Screening crystals of 5 elements by formation energy, volume per atom and band gap

Here we give the formation energy, volume per atom and band gap for 11 crystals of 5 elements. These are calculated values, obtained with optB88-vdW in CP2K. The mean atomic mass depends only on the formula, so it is not a result of the calculations.

```
crystal        structure  formation energy (eV/atom)  volume per atom (Å³)  mean atomic mass (u)  band gap (eV)
BaCSNCl           P2_1/m                       −1.34                23.191                    46          4.019
ZrSiGe3SnN8           Pm                       −0.39                13.787                    41          1.343
Hf2Ti2Br3N4Cl         Pm                       −1.92                19.384                    65          1.219
Hf2Ti2BrN4Cl3         Pm                       −1.98                18.583                    58          1.192
Bi3SbTeSe3S2          Cm                       −0.39                29.808                   118          0.258
Bi3SbTe2Se2S2         Cm                       −0.37                31.122                   123          0.176
Bi3SbTe3SeS2          Cm                       −0.32                31.911                   127          0.171
HfPt2TeSeS4           Cm                       −0.82                22.599                   100          0.000
HfPt2TeSe3S2          Cm                       −0.73                23.701                   111          0.000
Zr3NbWMoN6            Cm                       −1.17                11.633                    61          0.000
Hf2WMoSe3S5           Pm                       −1.10                21.169                    86          0.000
```

Crystals with a larger volume per atom tend to have a higher mean atomic mass as well, though not without exceptions. The trend has exceptions. BaCSNCl has a larger volume per atom than Hf2Ti2Br3N4Cl (23.191 Å³ against 19.384 Å³), yet its mean atomic mass, 46 u, is lower than that of Hf2Ti2Br3N4Cl, 65 u. Whether all of these crystals can be made is not something calculations of this kind can answer. Some of them exist only on paper.